# Crystals that contain bromine: minimum direct gaps

Calculated minimum direct gaps are given for 17 crystals that contain bromine, using HSE06 as implemented in VASP. Prior to these calculations, the geometries were relaxed using PBE. No calculation enters the mean atomic mass, which is fixed by the formula.

```
crystal             minimum direct gap (eV)  mean atomic mass (u)
Li4Br3Cl (Pm-3m)                      6.445                 37.87
Li5Br4Cl (I4/mmm)                     6.319                 38.98
K6BrCl5 (P2/m)                        5.935                 40.98
Na5Br4Cl (I4/mmm)                     5.399                 47.00
KBr (CsCl type)                       5.348                 59.50
NaBiBr2F2 (P4mm)                      2.424                 71.63
LiAg3Br4 (C2/m)                       2.624                 81.27
RbBr (CsCl type)                      5.246                 82.69
K2CuBiBr6 (Fm-3m)                     2.731                 83.01
Rb2SnBr6 (Fm-3m)                      2.333                 85.45
RbSrIBr2 (P4/mmm)                     4.907                 91.96
CsBaBr2Cl (P4/mmm)                    5.422                 93.10
AlAuAsBr (R3m)                        1.775                 94.69
RbAuBr3 (C2/m)                        1.341                104.43
CsBr (CsCl type)                      5.441                106.41
K2Au2I3Br3 (Fmm2)                     0.910                109.25
Cs2Sn2I3Br3 (Pmmm)                    0.947                112.37
```

The data show a tendency for minimum direct gap to be smaller where mean atomic mass is higher. An exception is CsBr, whose mean atomic mass of 106.41 u exceeds that of NaBiBr2F2 (71.63 u), yet whose minimum direct gap (5.441 eV) is larger than that of NaBiBr2F2 (2.424 eV).

No monotonic trend in minimum direct gap appears in KBr 5.348 eV, RbBr 5.246 eV, CsBr 5.441 eV. Crystals that contain gold (3 in total) have a mean minimum direct gap of 1.342 eV, against 4.394 eV for the others.